For 8 films with (010) faces that contain arsenic, we calculated the band gap and ionisation energy with HSE06@PBE, using GPAW, and gathered the results in the table. Before these calculations, the structures had been relaxed with PBEsol.

```
crystal,crystal structure,film,band gap (eV),ionisation energy (eV)
BaGa2As2(010),P2_1/c,19.7 Å,1.42,3.835
Si2As2O(010),Cmc2_1,12.6 Å,1.14,5.318
AlGa2As2P(010),Imm2,11.9 Å,1.57,5.532
Ga4InAs2P3(010),Cm,5.9 Å,0.96,5.569
GaAlAs2(010),Cm,10.0 Å,1.97,5.655
Al2GaIn2As5(010),Cm,4.1 Å,2.32,5.707
Al2AsP(010),Pmc2_1,6.8 Å,2.13,5.762
Al2Ga3AsP4(010),Cm,3.9 Å,2.67,6.115
```

There is a clear tendency here for a higher ionisation energy to come with a larger band gap. The trend does not hold for Ga4InAs2P3(010) and BaGa2As2(010). With 5.569 eV against 3.835 eV, Ga4InAs2P3(010) is the one whose ionisation energy is higher, but its band gap is smaller (0.96 eV against 1.42 eV). Of all the crystals here, Al2Ga3AsP4(010) has the highest ionisation energy (6.115 eV) and BaGa2As2(010) the lowest (3.835 eV). On average, the ionisation energy is 5.754 eV for the 5 crystals that contain aluminium and 4.907 eV for the others.